## Calculated values of minimum direct gap and electron affinity for films with (100) faces

The table below lists the minimum direct gap and electron affinity of 7 films with (100) faces. I calculated all values with PBEsol in GPAW 26.7.0. For the structures themselves I relied on a prior relaxation with PBE.

```
crystal          crystal structure             film  minimum direct gap (eV)  electron affinity (eV)
HfTiO4(100)                P-42_1m            7.1 Å                    2.409                    5.23
Si5Ge(100)                    Imm2  5.8 Å, H-capped                    1.465                    3.26
GaIn2As3(100)                 Imm2            6.4 Å                    0.916                    4.43
Ga5SbP4(100)                  Imm2            8.0 Å                    1.122                    4.08
Tl2Ag2AsCl(100)             Pmn2_1            6.9 Å                    0.876                    3.71
GaIn4As5(100)                 Imm2            8.6 Å                    0.897                    3.98
Al4GaP5(100)                   I-4            4.4 Å                    0.725                    4.88
```

The minimum direct gap and the electron affinity do not appear to be related in any clear way here.